Crystals that contain tantalum: shear modulus, elastic constant C13, Poisson's ratio and elastic constant C33

The table below lists the shear modulus, elastic constant C13, Poisson's ratio and elastic constant C33 of 9 crystals that contain tantalum. I calculate all values with SevenNet-l3i5 in SevenNet.

\begin{tabular}{lrrrrr}
\hline
crystal & structure & shear modulus (GPa) & C13 (GPa) & Poisson's ratio & C33 (GPa) \\
\hline
TaNbC & P3m1 & 89.3 & 176 & 0.33 & 438 \\
TaGeSnC & P3m1 & 20.0 & 78 & 0.40 & 167 \\
TaWC & P3m1 & 77.8 & 185 & 0.34 & 342 \\
Hf3Ta3Al6C10 & P-3m1 & 113.8 & 122 & 0.27 & 348 \\
YTaCu8Ag2 & R3m & 36.8 & 99 & 0.37 & 185 \\
Na2TaNbO6 & P4/mmm & 98.7 & 72 & 0.28 & 416 \\
TaCo2Cu & P4/mmm & 68.1 & 204 & 0.36 & 294 \\
TiTaNbC3 & I4mm & 172.3 & 130 & 0.25 & 596 \\
LuTaSi2O8 & I-4m2 & 97.4 & 142 & 0.31 & 474 \\
\hline
\end{tabular}

If you sort the table by Poisson's ratio, you get the order by shear modulus turned upside down, without a single exception. The shear modulus is highest for TiTaNbC3, at 172.3 GPa, and lowest for TaGeSnC, at 20.0 GPa.